### Fermi velocity, density of states near the Fermi level and Debye temperature of crystals that contain zirconium

Using VASP 6.6.1 at the PBEsol level, we calculated the Fermi velocity, density of states near the Fermi level and Debye temperature of 16 crystals that contain zirconium. The values are listed below.

| crystal | structure | mean Fermi velocity (×10⁵ m/s) | DOS within 0.2 eV of the Fermi level (states/eV per atom) | elastic Debye temperature (K) |
|---|---|---|---|---|
| ZrVN2 | R-3m | 4.478 | 0.49 | 744.0 |
| Zr2CN | R-3m | 8.159 | 0.25 | 723.8 |
| ZrCrN2 | P4/mmm | 5.784 | 0.35 | 722.2 |
| ZrMoC2 | P-6m2 | 4.361 | 0.20 | 643.5 |
| LuZrN2 | R-3m | 8.402 | 0.23 | 589.0 |
| LaZrN2 | R-3m | 7.412 | 0.26 | 551.2 |
| ZrRh3 | Cu3Au type | 4.363 | 0.89 | 449.8 |
| ZrTiSi2 | Pmmm | 4.666 | 0.51 | 418.5 |
| ZrAs | rock salt | 7.372 | 0.50 | 380.4 |
| ZrSi | rock salt | 4.488 | 0.25 | 379.8 |
| Zr3Al | Cu3Au type | 3.360 | 0.72 | 372.2 |
| ZrZn2In | P4/mmm | 6.115 | 0.34 | 363.1 |
| MgZrGaRu | F-43m | 4.433 | 0.61 | 315.6 |
| ZrHfAsC | P3m1 | 3.029 | 0.66 | 300.3 |
| ZrV | CsCl type | 3.517 | 1.48 | 268.3 |
| ZrHf | R-3m | 4.734 | 1.44 | 229.7 |

On the whole, the Debye temperature is lower where the density of states near the Fermi level is higher. Compare ZrRh3 with ZrZn2In: ZrRh3 has the higher density of states near the Fermi level (0.89 states/eV per atom against 0.34 states/eV per atom) but the higher Debye temperature (449.8 K against 363.1 K). The same is true of ZrVN2 and ZrSi. With a density of states near the Fermi level of 0.49 states/eV per atom, ZrVN2 sits above ZrSi at 0.25 states/eV per atom, yet the Debye temperature of ZrVN2 (744.0 K) is higher than that of ZrSi (379.8 K). The 5 crystals that contain nitrogen have a mean Debye temperature of 666.0 K, compared with 374.7 K for the others. Of the crystals in the table, ZrVN2 has the highest Debye temperature (744.0 K) and ZrHf the lowest Debye temperature (229.7 K).